Here we compare band gap and density for 14 crystals that contain oxygen. The values come from calculations with PBEsol+U, run in the unnamed plane-wave code.

```json
[
  {"crystal": "HfSiO4 (F-43m)", "band gap (eV)": 4.905, "density (g/cm³)": 3.25},
  {"crystal": "Ca2TiSnO6 (P4/mmm)", "band gap (eV)": 2.243, "density (g/cm³)": 4.66},
  {"crystal": "BaSrTi2O6 (Amm2)", "band gap (eV)": 2.159, "density (g/cm³)": 5.66},
  {"crystal": "HfTiO4 (P2_1/c)", "band gap (eV)": 2.472, "density (g/cm³)": 7.03},
  {"crystal": "CaCrO4 (I4_1/amd)", "band gap (eV)": 2.257, "density (g/cm³)": 3.20},
  {"crystal": "BaZnSO (Cmcm)", "band gap (eV)": 2.244, "density (g/cm³)": 5.50},
  {"crystal": "CaWO4 (I4_1/amd)", "band gap (eV)": 4.401, "density (g/cm³)": 5.36},
  {"crystal": "V2NO (P4/mmm)", "band gap (eV)": 0.000, "density (g/cm³)": 6.26},
  {"crystal": "ZrHfTi2O8 (I-4)", "band gap (eV)": 3.462, "density (g/cm³)": 6.45},
  {"crystal": "Ba2TiSnO6 (P4/mmm)", "band gap (eV)": 2.113, "density (g/cm³)": 6.71},
  {"crystal": "Sr2TiSnO6 (P4/mmm)", "band gap (eV)": 2.290, "density (g/cm³)": 5.76},
  {"crystal": "HfTiO4 (Cmmm)", "band gap (eV)": 2.448, "density (g/cm³)": 7.02},
  {"crystal": "ZrSiO4 (Cmmm)", "band gap (eV)": 1.382, "density (g/cm³)": 4.94},
  {"crystal": "ZrHf3O8 (I-42m)", "band gap (eV)": 4.394, "density (g/cm³)": 9.50}
]
```

Knowing the band gap of a crystal here does not help predict its density. Compare CaWO4 with ZrHf3O8. Their band gap values, 4.401 eV and 4.394 eV, nearly match. Their density values, 5.36 g/cm³ and 9.50 g/cm³, clearly do not.